Values of band gap, effective electron mass and effective hole mass are given for 9 crystals of four elements. All were obtained from PBE calculations performed with SIESTA. The crystal structures were relaxed beforehand with PBEsol, a different method from the one used for these values.

```
crystal     structure  band gap (eV)  electron mass (mₑ)  hole mass (mₑ)
Zn2Pb2Te3S         Pm            0.6               0.141           0.396
ZrPbBi2O6         R32            1.1               2.928           0.619
ZnBe3Se2S2        R3m            1.9               0.363           0.440
ZrHfGeO6         P3m1            2.1               1.104           0.998
ZrHfPb2O6        I4mm            2.2               0.325           0.586
Mg2SiSnN4         I-4            2.3               0.260           1.074
KHf2BiO6        I-42m            2.3               0.457           1.496
Mg3ScGaO6         R3m            2.8               0.480           1.248
ScAl2InO6          R3            3.5               0.417           2.086
```

ScAl2InO6 has the largest band gap in the table, 3.5 eV. The smallest value, 0.6 eV, belongs to Zn2Pb2Te3S. Where the effective hole mass is larger, the band gap is mostly larger too. ZrPbBi2O6 and ZnBe3Se2S2 are one exception. ZrPbBi2O6 has the larger effective hole mass of the two, 0.619 mₑ compared with 0.440 mₑ, while its band gap, 1.1 eV, is smaller than that of ZnBe3Se2S2, 1.9 eV. Averaged over the 3 crystals that contain lead, the band gap is 1.3 eV. Over the other crystals it is 2.5 eV.